# Crystals that contain gallium: minimum direct gaps

Using SCAN in GPAW, we calculated the minimum direct gaps of 13 crystals that contain gallium, and the results are listed below. The structures used here had been relaxed beforehand with a different method, r2SCAN. Unlike the other columns, the mean atomic mass comes straight from the formula rather than from the calculations.

```
crystal        structure  minimum direct gap (eV)  mean atomic mass (u)
GaBN2               P3m1                    3.853                    27
GaAlN2             I-42d                    3.494                    31
Li2GaInS4            I-4                    3.047                    41
Al2GaAs3            Imm2                    1.861                    58
Al7GaAs8           P-4m2                    1.741                    54
Al3GaIn2As3P3         Cm                    1.713                    58
GaInAg2S4          I-42m                    0.767                    66
Ga2CuPS2           I-4m2                    0.738                    50
Ga4SbAsP2          P-42m                    0.550                    67
AlGaBAs3            P3m1                    0.544                    55
Sc5GaN6           P4/mmm                    0.542                    32
GaIn3Te4            I422                    0.407                   116
AlGaInSb3             Cm                    0.284                    96
```

On the whole, minimum direct gap and mean atomic mass pull in opposite directions here: where the minimum direct gap is larger, the mean atomic mass is usually lower. Counterexample: Al2GaAs3, minimum direct gap 1.861 eV, mean atomic mass 58 u, against Sc5GaN6, minimum direct gap 0.542 eV, mean atomic mass 32 u. The minimum direct gap is larger for Al2GaAs3, the mean atomic mass higher. The largest minimum direct gap in the table belongs to GaBN2 (3.853 eV). The smallest minimum direct gap belongs to AlGaInSb3 (0.284 eV). The 3 crystals that contain nitrogen have a mean minimum direct gap of 2.630 eV. The rest average 1.165 eV.